# Computed mean nearest-neighbour distance, minimum direct gap and electron affinity of films that contain arsenic

The table that follows gives calculated values of mean nearest-neighbour distance, minimum direct gap and electron affinity for 7 films that contain arsenic. All calculations were run in SIESTA with AM05.

```
crystal,crystal structure,film,mean nearest-neighbour distance (Å),minimum direct gap (eV),electron affinity (eV)
SbAs(11-20),R3m,6.1 Å,2.611,0.5,4.3
Cd2Si2AsP3(11-20),–,"8 Å, As at the surface",2.311,0.7,4.4
BaZn2As2(101),I4/mmm,3.9 Å,2.614,0.9,2.9
GaIn4As4P(100),I-4m2,4.2 Å,2.536,1.4,3.6
Zn3AsP5(001),–,"14 Å, As at the surface",2.248,1.8,3.0
GaAs(110),zinc blende,4.0 Å,2.418,1.9,3.4
AgAsO2(001),C2,12.6 Å,1.925,2.4,2.7
```

The table shows a general tendency for the electron affinity to decrease with increasing minimum direct gap, even if individual crystals depart from it. Counter to this trend, the minimum direct gap of GaAs(110) (1.9 eV) is larger than that of BaZn2As2(101) (0.9 eV), and yet the electron affinity of GaAs(110) (3.4 eV) is larger than that of BaZn2As2(101) (2.9 eV).